# Computed transverse speed of sound, formation energy and elastic constant C13 for crystals that contain magnesium

In this section I turn to 10 crystals that contain magnesium. Their transverse speed of sound, formation energy and elastic constant C13, as listed below, come from calculations with MACE-MPA-0 that I carried out in MACE.

| crystal | transverse speed of sound (km/s) | formation energy (eV/atom) | C13 (GPa) |
|---|---|---|---|
| Mg3Si2GeSb6 (P31m) | 1.3 | 0.034 | 30 |
| MgPbTeSe (R3m) | 1.8 | -0.737 | 30 |
| Mg2InAgS4 (I-42m) | 2.1 | -0.931 | 47 |
| Mg6Sb3As (R-3m) | 2.3 | -0.316 | 27 |
| BaMgS2 (R-3m) | 2.3 | -1.616 | 35 |
| Mg6ZnSe7 (R-3m) | 2.9 | -1.124 | 34 |
| CaMgHf2P4 (P4/mmm) | 3.2 | -0.955 | 36 |
| Mg4SiSn3N8 (P3m1) | 3.6 | -0.469 | 81 |
| Mg4SiGeSn2O12 (R3) | 4.5 | -2.332 | 109 |
| Mg4ZnO5 (I4/m) | 5.0 | -2.560 | 102 |

- I find that transverse speed of sound and formation energy tend to move in opposite directions: where the transverse speed of sound is higher, the formation energy is usually lower.
- Consider Mg4SiSn3N8 and BaMgS2. The transverse speed of sound is 3.6 km/s for Mg4SiSn3N8 and 2.3 km/s for BaMgS2, so Mg4SiSn3N8 has the higher transverse speed of sound. Its formation energy, however, is higher: -0.469 eV/atom, as against -1.616 eV/atom.
- A further exception concerns Mg6Sb3As and MgPbTeSe: Mg6Sb3As has the higher transverse speed of sound (2.3 km/s against 1.8 km/s), yet its formation energy of -0.316 eV/atom is higher than the -0.737 eV/atom of MgPbTeSe.